**Crystals with the zinc-blende structure: volume per atom and density**

Volume per atom and density of 15 crystals with the zinc-blende structure, from r2SCAN calculations in VASP. The mean atomic mass is not calculated but taken from the formula.

```
crystal  mean atomic mass (u)  volume per atom (Å³)  density (g/cm³)
BaTe                   132.47                  60.5              3.6
LaBi                   173.94                  50.4              5.7
NaCl                    29.22                  29.2              1.7
LuBi                   191.97                  41.5              7.7
InAs                    94.87                  28.5              5.5
CdTe                   120.00                  35.3              5.6
MgS                     28.18                  22.6              2.1
SnO                     67.35                  19.9              5.6
SnTe                   123.16                  46.0              4.4
CaO                     28.04                  17.9              2.6
PtSe                   137.03                  22.5             10.1
TaO                     98.47                  13.6             12.0
MoS                     64.00                  20.4              5.2
MgO                     20.15                  11.8              2.8
BiTe                   168.29                  46.8              6.0
```

BaTe tops the table in volume per atom with 60.5 Å³, and MgO comes last with 11.8 Å³. Mean atomic mass and volume per atom tend to rise together in this table. TaO and MgS go against this. TaO has the higher mean atomic mass (98.47 u against 28.18 u) but a smaller volume per atom (13.6 Å³ against 22.6 Å³). The 4 crystals that contain tellurium have a mean volume per atom of 47.1 Å³, the others 25.3 Å³.